Using Quantum ESPRESSO and BLYP, we determined the band gaps of 9 crystals that contain strontium. The table summarizes these results. Structural relaxation had been performed beforehand with r2SCAN. Unlike the other columns, the mean atomic mass was derived from the formula rather than calculated.

```
crystal       structure  band gap (eV)  mean atomic mass (u)
Sr2Au2AsP         P-6m2          0.000                 112.5
Sr2ScTaO6        P4/mmm          1.446                  49.7
SrCaInPd2            Cc          0.000                  91.1
SrZrPI              R3m          0.000                  84.2
BaSrZr2O6        P4/mmm          3.356                  50.3
Sr2ScNbO6        P4/mmm          0.859                  40.9
CsRbSr2Cl6         Amm2          5.336                  60.6
Ba3Sr5Ti8O24     P4/mmm          1.876                  40.4
Sr2InPd2           C2/c          0.000                 100.6
```

A larger band gap was, as a rule, accompanied by a lower mean atomic mass. The tendency did not hold for CsRbSr2Cl6 compared with Sr2ScNbO6: with a larger band gap (5.336 eV against 0.859 eV), CsRbSr2Cl6 had a higher mean atomic mass, 60.6 u against 40.9 u.